Table of maximum shift of a host atom, defect formation energy and density of states near the Fermi level for carbon interstitials

The maximum shift of a host atom, defect formation energy and density of states near the Fermi level shown for these 14 carbon interstitials come from r2SCAN calculations run in VASP 6.6.1.

| crystal | crystal structure | defect | max. shift of a host atom (Å) | defect formation energy (eV) | DOS within 0.4 eV of the Fermi level (states/eV per atom) |
|---|---|---|---|---|---|
| TaNbIn2N4 | P-6m2 | C interstitial, cell of 33 atoms | 0.70 | 4.00 | 0.08 |
| Si3C | P3m1 | C interstitial, cell of 37 atoms | 1.19 | 0.05 | 0.16 |
| Hf5C4N | R-3m | C interstitial, cell of 31 atoms | 0.61 | 4.43 | 0.19 |
| ScBC | P6_3/mmc | C interstitial, cell of 25 atoms | 0.68 | 5.69 | 0.19 |
| HfTa2Nb3N6 | Amm2 | C interstitial, cell of 25 atoms | 1.41 | 4.62 | 0.22 |
| TaW3Si8 | P4/mmm | C interstitial, cell of 25 atoms | 0.24 | 4.00 | 0.24 |
| ZrN | NiAs type | C interstitial, cell of 37 atoms | 0.75 | 4.43 | 0.26 |
| Zr3HfCN3 | R3m | C interstitial, cell of 33 atoms | 0.35 | 4.42 | 0.27 |
| MoSiC2 | P3m1 | C interstitial, cell of 33 atoms | 0.74 | 1.92 | 0.32 |
| NbAl6W | C2/m | C interstitial, cell of 25 atoms | 0.15 | 1.87 | 0.34 |
| TiNbAlC | P-3m1 | C interstitial, cell of 33 atoms | 0.12 | 1.44 | 0.36 |
| TiSi | Pnma | C interstitial, cell of 33 atoms | 0.18 | 1.71 | 0.40 |
| W2C | P-31m | C interstitial, cell of 28 atoms | 0.14 | 1.40 | 0.54 |
| Nb3Ir | Pm-3n | C interstitial, cell of 33 atoms | 0.38 | 1.92 | 0.72 |

Where the density of states near the Fermi level is higher, the maximum shift of a host atom is usually smaller. One exception is the C interstitial in HfTa2Nb3N6. It has a higher density of states near the Fermi level than the C interstitial in TaNbIn2N4, 0.22 states/eV per atom against 0.08 states/eV per atom, but a larger maximum shift of a host atom, 1.41 Å against 0.70 Å.

A mean density of states near the Fermi level of 0.18 states/eV per atom holds for the 3 crystals that contain tantalum, and one of 0.34 states/eV per atom for the others. The highest density of states near the Fermi level is found for the C interstitial in Nb3Ir and the lowest for the C interstitial in TaNbIn2N4, with 0.72 states/eV per atom and 0.08 states/eV per atom.

The defects carry no charge, and the energies assume exchange of atoms with the pure elements.